# Table of transverse speed of sound, minimum optical phonon frequency, longitudinal speed of sound and mean nearest-neighbour distance for crystals that contain calcium

In the table I have put together the transverse speed of sound, minimum optical phonon frequency, longitudinal speed of sound and mean nearest-neighbour distance of 10 crystals that contain calcium. I calculated every value myself in the unnamed plane-wave code at the PBEsol level.

```
crystal             structure  transverse speed of sound (km/s)  min. optical phonon at Γ (cm⁻¹)  longitudinal speed of sound (km/s)  mean nearest-neighbour distance (Å)
Ca2In2O5                 Pmm2                               2.6                            78.34                               5.390                                 2.08
SrCaNb2O6               Fm-3m                               3.8                          -153.19                               7.450                                 2.17
CaZnO2                   R-3m                               3.2                            88.71                               6.552                                 2.24
CaCuN                P6_3/mmc                               3.3                           108.79                               5.983                                 2.27
SrCaH4                 Pmn2_1                               3.2                            93.34                               5.394                                 2.33
Ca3PbF8                 Pm-3m                               2.7                           102.29                               5.267                                 2.39
CaCu2SnSe3S                Cm                               1.4                            36.04                               3.830                                 2.40
CaNiCl3      cubic perovskite                               2.1                          -116.98                               4.810                                 2.49
CaCuBi                 P6_3mc                               2.1                            70.87                               3.650                                 2.82
Ca3SnSe4                 Pmmm                               2.6                            61.37                               4.587                                 2.94
```

When I compared the longitudinal speed of sound with the transverse speed of sound, a higher longitudinal speed of sound was most of the time linked to a higher transverse speed of sound. An example that breaks the pattern is Ca2In2O5 compared with Ca3PbF8. Its longitudinal speed of sound (5.390 km/s) is higher than that of Ca3PbF8 (5.267 km/s), and still its transverse speed of sound (2.6 km/s) is lower than the 2.7 km/s of Ca3PbF8. The 3 crystals that contain oxygen have a mean longitudinal speed of sound of 6.464 km/s, while the others have a mean of 4.789 km/s. At the top of the range for longitudinal speed of sound is SrCaNb2O6 with 7.450 km/s, and at the bottom is CaCuBi with 3.650 km/s.

I have listed imaginary phonon frequencies as negative numbers in the table. Wherever one appears, the structure is not stable in this form.